Band gap, c-axis product of resistivity and mean free path and Poisson's ratio calculated for crystals of three elements

Below are the calculated band gap, c-axis product of resistivity and mean free path and Poisson's ratio of 7 crystals of three elements. All values come from PBEsol calculations in VASP.

| crystal | structure | band gap (eV) | c-axis product of resistivity and mean free path (×10⁻¹⁶ Ω m²) | Poisson's ratio |
|---|---|---|---|---|
| Al2CuPt | P4/mmm | 0.00 | 9.1 | 0.37 |
| Al2PN | R-3m | 0.00 | 19.4 | 0.35 |
| In2Ni3Au | P6/mmm | 0.00 | 7.9 | 0.34 |
| WMoC | R3m | 0.00 | 11.5 | 0.31 |
| TiMoN2 | P-6m2 | 0.00 | 59.8 | 0.22 |
| Zr2AlSb3 | P-4m2 | 0.00 | 125.1 | 0.22 |
| ZrTiC2 | P4/mmm | 0.00 | 24.7 | 0.21 |

As a tendency, the Poisson's ratio is lower for the crystals with a larger c-axis product of resistivity and mean free path. The tendency fails for Zr2AlSb3 and ZrTiC2. Although Zr2AlSb3 has the larger c-axis product of resistivity and mean free path, 125.1 ×10⁻¹⁶ Ω m² against 24.7 ×10⁻¹⁶ Ω m², its Poisson's ratio of 0.22 is higher than the 0.21 of ZrTiC2. The Poisson's ratio ranges from 0.21 for ZrTiC2 to 0.37 for Al2CuPt.